The table below lists the maximum gap near the Fermi level and distance to the site's neighbours of 8 aluminium-doped crystals, as calculated with PBEsol in VASP.

| crystal | crystal structure | defect | max. gap near the Fermi level (eV) | mean distance to neighbours (Å) |
|---|---|---|---|---|
| CdPb3Se4 | R-3m | Al-doped, cell of 32 atoms | 0.2 | 2.6562 |
| In2S3 | P6_1 | Al-doped, cell of 30 atoms | 1.7 | 2.3982 |
| ZrSiC2 | R3m | Al-doped, cell of 28 atoms | 1.0 | 2.1071 |
| SiC | P6_3mc | Al-doped, +1% biaxial strain in the (0001) plane, cell of 32 atoms | 2.0 | 1.9850 |
| SnSiO4 | Cmmm | Al-doped, cell of 24 atoms | 2.2 | 1.9332 |
| SiGe2SnO8 | C2/m | Al-doped, cell of 48 atoms | 2.2 | 1.9143 |
| TiSi2GeO8 | Pm | Al-doped, cell of 48 atoms | 1.4 | 1.8876 |
| SiO2 | P4_2/mnm | Al-doped, cell of 24 atoms | 5.4 | 1.8578 |

Looking at the maximum gap near the Fermi level column, Al-doped SiO2 stands at the top with 5.4 eV, whereas Al-doped CdPb3Se4, at 0.2 eV, has the smallest maximum gap near the Fermi level of the table. As a broad tendency, the crystals with a larger maximum gap near the Fermi level are the ones with a smaller distance to the site's neighbours, though not in every case. Not every pair fits the tendency. The maximum gap near the Fermi level of Al-doped SiC (2.0 eV) is larger than that of Al-doped TiSi2GeO8 (1.4 eV), but the distance to the site's neighbours of Al-doped SiC, 1.9850 Å, is larger than the 1.8876 Å found for Al-doped TiSi2GeO8.